## Computed refractive index at 193 nm, extinction coefficient at 589 nm and formation energy, crystals that contain tin

The refractive index at 193 nm, extinction coefficient at 589 nm and formation energy shown here were calculated for 8 crystals that contain tin with VASP at the PBEsol level. The mean atomic masses were not computed but derived from the formulas.

| crystal | refractive index at 193 nm | extinction coefficient at 589 nm | formation energy (eV/atom) | mean atomic mass (u) |
|---|---|---|---|---|
| Ag3Au3Sn2 (Pmn2_1) | 1.2 | 4.688 | −0.052 | 144.0 |
| Cu2HgSnSe4 (I-4) | 1.9 | 1.511 | −0.255 | 95.3 |
| CdCu2SnSe4 (I-42m) | 1.8 | 0.817 | −0.341 | 84.3 |
| Cu2HgSnS4 (I-4) | 2.2 | 1.162 | −0.330 | 71.8 |
| GeSnP2 (I-42d) | 1.0 | 3.161 | 0.133 | 63.3 |
| BaSnO3 (cubic perovskite) | 2.5 | 0.199 | −2.311 | 60.8 |
| Ba2NbSnO6 (Fm-3m) | 1.8 | 0.083 | −2.614 | 58.2 |
| Sn2PN3 (P2_1) | 2.0 | 1.617 | 0.281 | 51.7 |

A higher formation energy tends to come with a higher extinction coefficient at 589 nm. Sn2PN3 and Ag3Au3Sn2 go against this. Sn2PN3 has the higher formation energy (0.281 eV/atom against −0.052 eV/atom), yet its extinction coefficient at 589 nm, 1.617, is lower than that of Ag3Au3Sn2, 4.688. Ag3Au3Sn2 has the highest extinction coefficient at 589 nm in the table (4.688), and Ba2NbSnO6 has the lowest extinction coefficient at 589 nm (0.083).